This brief covers 8 crystals of two elements. Their mean nearest-neighbour distance and maximum zone-centre phonon frequency without LO shift, as listed in the table, were calculated with PBEsol in VASP.

<table>
<tr><th>crystal</th><th>mean nearest-neighbour distance (Å)</th><th>max. phonon at Γ, no LO shift (cm⁻¹)</th></tr>
<tr><td>CdAu (CsCl type)</td><td>2.8780</td><td>124</td></tr>
<tr><td>CuSn (P4/nmm)</td><td>2.6589</td><td>181</td></tr>
<tr><td>ZnTe (P6_222)</td><td>2.6638</td><td>202</td></tr>
<tr><td>NbW3 (Cu3Au type)</td><td>2.8576</td><td>227</td></tr>
<tr><td>TiTc (CsCl type)</td><td>2.6556</td><td>274</td></tr>
<tr><td>NiP2 (C2/c)</td><td>2.1785</td><td>461</td></tr>
<tr><td>Fe2Si3 (P-4c2)</td><td>2.1982</td><td>529</td></tr>
<tr><td>CaN2 (I4/mmm)</td><td>1.6116</td><td>1569</td></tr>
</table>

Maximum zone-centre phonon frequency without LO shift and mean nearest-neighbour distance broadly run against each other in this set, with a higher maximum zone-centre phonon frequency without LO shift usually matched by a smaller mean nearest-neighbour distance. NbW3 and CuSn run against this tendency. The maximum zone-centre phonon frequency without LO shift of NbW3 is higher (227 cm⁻¹ against 181 cm⁻¹), yet its mean nearest-neighbour distance is larger (2.8576 Å against 2.6589 Å).